**Table of change in volume per atom and maximum atomic spin moment: point defects in crystals that contain iron**

The table below lists the change in volume per atom and maximum atomic spin moment of 13 point defects in crystals that contain iron, which I calculated with PBEsol in GPAW 26.7.0.

```json
[
  {"crystal": "TiFeO3", "crystal structure": "R-3", "defect": "25% Mn", "change in volume (%)": -1.3, "max. spin moment of an atom (μB)": 3.56},
  {"crystal": "Li2FeP2S6", "crystal structure": "P312", "defect": "16.7% Te", "change in volume (%)": 8.1, "max. spin moment of an atom (μB)": 3.15},
  {"crystal": "FeCu2GeS4", "crystal structure": "I-42m", "defect": "Ga-doped, cell of 32 atoms", "change in volume (%)": 0.1, "max. spin moment of an atom (μB)": 2.98},
  {"crystal": "Fe2Co3Pt3", "crystal structure": "P-4m2", "defect": "25% Cu", "change in volume (%)": 0.1, "max. spin moment of an atom (μB)": 2.89},
  {"crystal": "Fe3Co2Ni7", "crystal structure": "Pmm2", "defect": "14.3% Pt", "change in volume (%)": 4.2, "max. spin moment of an atom (μB)": 2.86},
  {"crystal": "Ba2NbFeO6", "crystal structure": "P4/mmm", "defect": "16.7% N", "change in volume (%)": -2.2, "max. spin moment of an atom (μB)": 2.85},
  {"crystal": "FeNi6Pt", "crystal structure": "P4/mmm", "defect": "16.7% Au", "change in volume (%)": 8.1, "max. spin moment of an atom (μB)": 2.82},
  {"crystal": "FePd", "crystal structure": "R-3m", "defect": "25% Ni", "change in volume (%)": -4.3, "max. spin moment of an atom (μB)": 2.78},
  {"crystal": "AlFe3", "crystal structure": "Fm-3m", "defect": "25% Sn", "change in volume (%)": 3.1, "max. spin moment of an atom (μB)": 2.46},
  {"crystal": "Fe", "crystal structure": "R-3m", "defect": "5% Co, +4.5% biaxial strain in the (111) plane", "change in volume (%)": 0.2, "max. spin moment of an atom (μB)": 2.40},
  {"crystal": "Fe3N", "crystal structure": "P6_322", "defect": "S-doped, cell of 24 atoms", "change in volume (%)": 4.2, "max. spin moment of an atom (μB)": 2.03},
  {"crystal": "LuFe2", "crystal structure": "cubic Laves", "defect": "25% Ta", "change in volume (%)": -2.7, "max. spin moment of an atom (μB)": 1.76},
  {"crystal": "TiFe2Sn", "crystal structure": "Heusler", "defect": "Sb-doped, cell of 32 atoms", "change in volume (%)": -0.1, "max. spin moment of an atom (μB)": 0.02}
]
```

Set side by side, the maximum atomic spin moments and changes in volume per atom of these crystals show no clear pattern. The maximum atomic spin moment is almost equal for Ba2NbFeO6 with 16.7% N and FeNi6Pt with 16.7% Au, 2.85 μB against 2.82 μB, yet the change in volume per atom differs clearly, -2.2 % against 8.1 %.